Computed band gaps across crystals of two elements

For 13 crystals of two elements, the band gaps were calculated with HSE06 using the unnamed code, and the results are collected in the following table. The mean atomic mass follows from the chemical formula alone and is not a result of the calculations.

```
crystal     structure  band gap (eV)  mean atomic mass (u)
LiF         CsCl type          10.07                    13
LiCl        rock salt           7.72                    21
NiF2           rutile           5.49                    32
CaS         CsCl type           2.25                    36
CaCl2          rutile           6.87                    37
KCl          P6_3/mmc           6.02                    37
GaS              R-3m           2.94                    51
NaBr        rock salt           5.34                    51
K2Te     antifluorite           2.96                    69
MgTe         wurtzite           3.32                    76
MgTe        rock salt           1.07                    76
MgTe            Fm-3m           1.08                    76
InI              Cmcm           1.87                   121
```

Among these crystals, the largest band gap belongs to LiF (10.07 eV) and the smallest band gap to MgTe (rock salt) (1.07 eV). A tendency can be seen for the band gap to be smaller in crystals whose mean atomic mass is higher. Against this trend, NaBr has a higher mean atomic mass than CaS (51 u and 36 u), but a band gap that is larger, 5.34 eV as opposed to 2.25 eV. In the comparison of CaCl2 with NiF2, the tendency is broken once more. Here CaCl2 has the higher mean atomic mass of the two, at 37 u against 32 u, whereas its band gap of 6.87 eV is larger than the 5.49 eV of NiF2.